The following values of electron affinity, minimum direct gap and ionisation energy were calculated for 6 films that contain arsenic with HSE06+D3(BJ), using VASP 6.6.1. The geometries used here had been relaxed with r2SCAN.

| crystal | crystal structure | film | electron affinity (eV) | minimum direct gap (eV) | ionisation energy (eV) |
|---|---|---|---|---|---|
| CdGeAs2(110) | I-42d | 8.4 Å | 4.147 | 1.44 | 5.38 |
| InAs(10-10) | wurtzite | 14.9 Å | 4.163 | 1.03 | 5.20 |
| Al2InSb2As(010) | Cm | 4.4 Å | 3.456 | 2.14 | 5.60 |
| BaAgAs(11-20) | P6_3/mmc | 9.1 Å | 2.663 | 0.97 | 3.64 |
| AlIn2SbAs2(100) | Imm2 | 8.7 Å | 3.640 | 1.62 | 5.26 |
| In3Sb2As(100) | I-4m2 | 6.8 Å | 4.232 | 1.19 | 4.99 |

The ionisation energy ranges from 3.64 eV for BaAgAs(11-20) to 5.60 eV for Al2InSb2As(010). As a rule, though with exceptions, the crystals with a larger minimum direct gap also have a higher ionisation energy. The tendency does not hold for AlIn2SbAs2(100) and CdGeAs2(110). Although AlIn2SbAs2(100) has the larger minimum direct gap, 1.62 eV compared with 1.44 eV, its ionisation energy of 5.26 eV is lower than the 5.38 eV of CdGeAs2(110).